## Table of effective electron mass, mean nearest-neighbour distance, effective hole mass and band gap for crystals that contain selenium

The following 7 crystals that contain selenium are shown with effective electron mass, mean nearest-neighbour distance, effective hole mass and band gap. The calculations used rev-vdW-DF2 and were run in VASP.

| crystal | structure | electron mass (mₑ) | mean nearest-neighbour distance (Å) | hole mass (mₑ) | band gap (eV) |
|---|---|---|---|---|---|
| Sn2Se3S | P2_1/m | 0.3 | 2.6789 | 0.7 | 0.470 |
| Mo2Te3Se | Pmm2 | 0.6 | 2.6663 | 1.5 | 0.647 |
| Ge7SnTe3Se5 | Pm | 0.3 | 2.6586 | 0.3 | 0.377 |
| InSe | C2/m | 0.2 | 2.7025 | 0.2 | 0.595 |
| W4SeS7 | P3m1 | 0.6 | 2.4278 | 0.9 | 0.829 |
| Mo4Te3Se4S | Pm | 0.6 | 2.5567 | 1.4 | 0.635 |
| Ge2Bi2Se5 | P-3m1 | 0.1 | 2.8487 | 0.1 | 0.303 |

In general, the larger the band gap, the larger the effective electron mass. This does not hold for InSe and Ge7SnTe3Se5. InSe has the larger band gap of the two, 0.595 eV against 0.377 eV. Its effective electron mass of 0.2 mₑ is smaller than the 0.3 mₑ of Ge7SnTe3Se5. The mean band gap is 0.645 eV for the 3 crystals that contain sulfur and 0.480 eV for the rest.